The table lists the density and mean nearest-neighbour distance of 15 crystals that contain gallium, as calculated with PBEsol in VASP. The mean atomic mass is not a calculated result. It follows directly from the chemical formula.

| crystal | structure | density (g/cm³) | mean atomic mass (u) | mean nearest-neighbour distance (Å) |
|---|---|---|---|---|
| Li3AlGa2S3O3 | P1 | 3.548 | 28 | 2.01 |
| AlGa2InAsP3 | Cm | 4.234 | 56 | 2.39 |
| Al2GaInSb4 | I-42m | 4.967 | 91 | 2.67 |
| Ga7Sb4P3 | R3m | 5.108 | 76 | 2.47 |
| GaIn3Sb2P2 | Amm2 | 5.271 | 90 | 2.56 |
| Ga2In2SbAs2P | Pmm2 | 5.344 | 84 | 2.50 |
| Ga2B2Sb3P | R3m | 5.535 | 70 | 2.26 |
| AlGaIn2As2N2 | Pc | 5.571 | 63 | 2.11 |
| GaAgTe2 | P3m1 | 5.902 | 108 | 2.64 |
| V4GaSe8 | F-43m | 5.916 | 70 | 2.41 |
| GaInAsN | Pm | 6.033 | 68 | 2.16 |
| AlGaIn2Te4 | I422 | 6.232 | 105 | 2.97 |
| NdGa3 | Cu3Au type | 7.593 | 88 | 3.01 |
| Mn3Ga2Co6Si | P-3m1 | 8.618 | 57 | 2.39 |
| MnGaNi2 | I4/mmm | 8.656 | 61 | 2.50 |

At the top of the range in mean nearest-neighbour distance stands NdGa3 with 3.01 Å. At the bottom stands Li3AlGa2S3O3 with 2.01 Å. In general, the mean atomic mass is higher where the mean nearest-neighbour distance is larger. Not all crystals follow this pattern. For MnGaNi2, the mean nearest-neighbour distance is 2.50 Å and thus larger than the 2.26 Å of Ga2B2Sb3P, while the mean atomic mass of MnGaNi2 (61 u) is lower than that of Ga2B2Sb3P (70 u).